We calculated the ionisation energy and band gap of 11 single layers using PBEsol as implemented in PySCF 2.15.1, and the results are collected in the following table. All calculations were carried out on structures that had been relaxed beforehand using r2SCAN.

\begin{tabular}{lrr}
\hline
crystal & ionisation energy (eV) & band gap (eV) \\
\hline
Pt2SnSe6 & 5.434 & 1.1 \\
Hf2TeSeS2 & 5.472 & 0.5 \\
HfSeS & 6.007 & 0.9 \\
WTe2 & 4.803 & 1.0 \\
Sb2AsPSe8 & 5.161 & 0.5 \\
Pt2SnS6 & 6.098 & 1.6 \\
BiSbTe2Se & 5.279 & 0.7 \\
Pt2SnTe6 & 4.733 & 0.4 \\
Sb2AsPO8 & 6.573 & 3.7 \\
Hf4Te3SeS4 & 5.092 & 0.2 \\
Pd2Pt2TeSe4S3 & 5.405 & 1.3 \\
\hline
\end{tabular}

Of all entries, Sb2AsPO8 shows the highest ionisation energy, 6.573 eV, and Pt2SnTe6 the lowest, 4.733 eV. A higher ionisation energy is mostly found in crystals whose band gap is also larger. For WTe2 and Hf2TeSeS2 the tendency does not hold. With 1.0 eV, the band gap of WTe2 is larger than the 0.5 eV of Hf2TeSeS2, yet its ionisation energy, 4.803 eV, is lower than 5.472 eV. For the 6 crystals that contain tellurium, the mean ionisation energy amounts to 5.131 eV, whereas the other crystals have a mean of 5.855 eV.